The table lists the formation energy, density and volume per atom of 14 crystals of space group P-62m that contain silicon, calculated with PBE in VASP. With PBE, volumes are typically somewhat too large and densities correspondingly somewhat too low.

| crystal | formation energy (eV/atom) | density (g/cm³) | volume per atom (Å³) |
|---|---|---|---|
| SiGe5 | 0.02 | 4.7 | 23.144 |
| Ir6Si2Ge | -0.17 | 16.3 | 14.551 |
| CoMoSi | -0.43 | 8.0 | 12.692 |
| Y3Ag3SiPb2 | -0.45 | 8.1 | 23.442 |
| VNiSi | -0.55 | 6.2 | 12.308 |
| NbMoSi | -0.56 | 7.7 | 15.520 |
| Ti3Ta3Si2B | -0.56 | 9.1 | 15.245 |
| Pd6Si2Ge | -0.61 | 9.6 | 14.808 |
| NiPdSi | -0.63 | 8.4 | 12.771 |
| Ti12Si4BC | -0.66 | 4.5 | 14.458 |
| ScCuSi | -0.67 | 4.8 | 15.689 |
| ZrHfMn2Si2 | -0.68 | 7.9 | 15.354 |
| ScAuSi | -0.76 | 8.5 | 17.617 |
| ZrHfRe2Si2 | -0.78 | 12.1 | 16.025 |

With 0.02 eV/atom, the formation energy of SiGe5 is the highest in the set. With -0.78 eV/atom, that of ZrHfRe2Si2 is the lowest. In this set of crystals, the formation energy does not follow the volume per atom in any clear way.